Maximum gap near the Fermi level and maximum atomic spin moment for a set of point defects in crystals that contain phosphorus

Listed below are 12 point defects in crystals that contain phosphorus, each with its maximum gap near the Fermi level and maximum atomic spin moment, all calculated with r2SCAN as implemented in GPAW. Relaxation of the crystal structures was carried out in advance with PBEsol.

| crystal | crystal structure | defect | max. gap near the Fermi level (eV) | max. spin moment of an atom (μB) |
|---|---|---|---|---|
| AlGa5P6 | P3m1 | P vacancy (site 5 of 6), cell of 35 atoms | 0.877 | 0.06 |
| AlGa2In3P6 | Pm | In vacancy (site 3 of 3), cell of 23 atoms | 1.256 | 0.20 |
| SrLiIn3P4 | P-43m | 16.7% Cd | 0.675 | 0.08 |
| GaBAsP | R3m | P vacancy, −1.2% biaxial strain in the (0001) plane, cell of 27 atoms | 0.548 | 0.13 |
| Al2GaIn2P5 | Cm | In vacancy (site 2 of 2), cell of 29 atoms | 0.479 | 0.14 |
| GaAlP2 | R3m | Al-on-P antisite (next to 1 Al and 3 Ga), cell of 28 atoms | 0.566 | 0.18 |
| Al2GaAs2P | P3m1 | Ga vacancy, cell of 23 atoms | 1.284 | 0.22 |
| Al4As3P | Pmm2 | Al-on-P antisite, −2.4% biaxial strain in the (001) plane, cell of 32 atoms | 0.233 | 0.01 |
| Al2AsP | P-4m2 | As vacancy, cell of 31 atoms | 0.252 | 0.05 |
| Ga3AsP2 | I-4m2 | P vacancy, cell of 29 atoms | 0.561 | 0.06 |
| NbPO5 | P4/nmm | Hf-doped, cell of 28 atoms | 3.390 | 0.27 |
| AlGa2P3 | I-4m2 | P vacancy (next to 2 Al and 2 Ga), cell of 29 atoms | 0.998 | 0.11 |

The table shows a broad tendency for the maximum gap near the Fermi level to follow the maximum atomic spin moment: where the maximum atomic spin moment is larger, the maximum gap near the Fermi level is usually larger too. One departure concerns the In vacancy in Al2GaIn2P5 and the P vacancy in AlGa5P6. With a maximum atomic spin moment of 0.14 μB, the In vacancy in Al2GaIn2P5 exceeds the P vacancy in AlGa5P6 (0.06 μB), while its maximum gap near the Fermi level, at 0.479 eV, is smaller than that of the P vacancy in AlGa5P6, at 0.877 eV. The comparison of the Al-on-P antisite in GaAlP2 with the P vacancy in AlGa2P3 likewise departs from the trend. Here the Al-on-P antisite in GaAlP2 exhibits the larger maximum atomic spin moment (0.18 μB versus 0.11 μB), yet its maximum gap near the Fermi level of 0.566 eV is smaller than the 0.998 eV found for the P vacancy in AlGa2P3. The maximum atomic spin moment ranges from 0.01 μB for the Al-on-P antisite in Al4As3P to 0.27 μB for Hf-doped NbPO5.